Crystals of two elements: Fermi velocities

Listed below are 8 crystals of two elements with their Fermi velocities. These are calculated values, obtained with LDA+SOC in VASP. The structures were not relaxed in these calculations but had been relaxed with PBEsol before. I should add that the mean atomic mass comes from the formula, not from the calculations.

| crystal | mean Fermi velocity (×10⁵ m/s) | mean atomic mass (u) |
|---|---|---|
| NaSn (P4/mmm) | 9.59 | 71 |
| IrW (CsCl type) | 3.99 | 188 |
| AgW (CsCl type) | 3.52 | 146 |
| NaSb (P4/mmm) | 10.87 | 72 |
| NaP (P4/mmm) | 10.91 | 27 |
| NaBi (P4/mmm) | 9.23 | 116 |
| CuW (CsCl type) | 3.86 | 124 |
| AuW (CsCl type) | 3.20 | 190 |

Crystals with a higher mean atomic mass tend, on the whole, to have a lower Fermi velocity. This does not hold for IrW and AgW. The mean atomic mass of IrW is higher, at 188 u against 146 u, but its Fermi velocity is higher, at 3.99 ×10⁵ m/s against 3.52 ×10⁵ m/s. Taking separately the 4 crystals that contain sodium, I find a mean Fermi velocity of 10.15 ×10⁵ m/s, compared with 3.64 ×10⁵ m/s for the other crystals.